## Exercise: comparing lattice parameter a, density of states near the Fermi level and maximum atomic spin moment across crystals of space group P4mm

The following table collects the lattice parameter a, density of states near the Fermi level and maximum atomic spin moment for 9 crystals of space group P4mm. Every entry comes from a calculation with r2SCAN in the unnamed code.

| crystal | a (Å) | DOS within 0.2 eV of the Fermi level (states/eV per atom) | max. spin moment of an atom (μB) |
|---|---|---|---|
| Fe5Ni2Pd2Pt | 2.66 | 0.67 | 3.228 |
| Fe5Co2Ni2Pt | 2.73 | 0.66 | 3.203 |
| Fe2Co3Ni3 | 3.51 | 0.64 | 3.041 |
| CoNi4Pd2Pt | 3.75 | 0.80 | 2.175 |
| Mn2Ni3Pt3 | 3.80 | 0.51 | 3.883 |
| Mn3Co3Pt2 | 3.86 | 0.53 | 3.881 |
| Fe2Co3Ag3 | 3.94 | 0.62 | 3.155 |
| Fe2Co3Au3 | 3.95 | 0.61 | 3.243 |
| Mn2Pt3Ir3B2 | 4.13 | 0.38 | 4.437 |

Here the two properties run against each other: where the density of states near the Fermi level is higher, the maximum atomic spin moment is usually smaller. A departure from this is found for Fe5Ni2Pd2Pt and Fe2Co3Ni3. Although the density of states near the Fermi level of Fe5Ni2Pd2Pt is higher (0.67 states/eV per atom versus 0.64 states/eV per atom), its maximum atomic spin moment is larger (3.228 μB versus 3.041 μB). The largest maximum atomic spin moment in the table belongs to Mn2Pt3Ir3B2 (4.437 μB). The smallest belongs to CoNi4Pd2Pt (2.175 μB). If we pick out the 3 crystals that contain manganese, their mean maximum atomic spin moment is 4.067 μB, compared with 3.007 μB for the remaining ones.